Here I collect 7 single layers together with their mean nearest-neighbour distance and band gap. All values come from my own vdW-DF calculations in SIESTA 5.4.2.

| crystal | mean nearest-neighbour distance (Å) | band gap (eV) |
|---|---|---|
| MoO3 | 1.79 | 1.8 |
| W2MoSe3S3 | 2.50 | 1.4 |
| BiSbTe2Se | 3.04 | 0.8 |
| GaSbTe2Se | 2.68 | 0.6 |
| HfW2Se3S3 | 2.54 | 0.4 |
| ZrW2Se3S3 | 2.54 | 0.3 |
| IrO2 | 2.05 | 0.0 |

At one end of the range in mean nearest-neighbour distance stands BiSbTe2Se with 3.04 Å, at the other MoO3 with 1.79 Å. A plot of mean nearest-neighbour distance against band gap for these crystals would show no clear trend.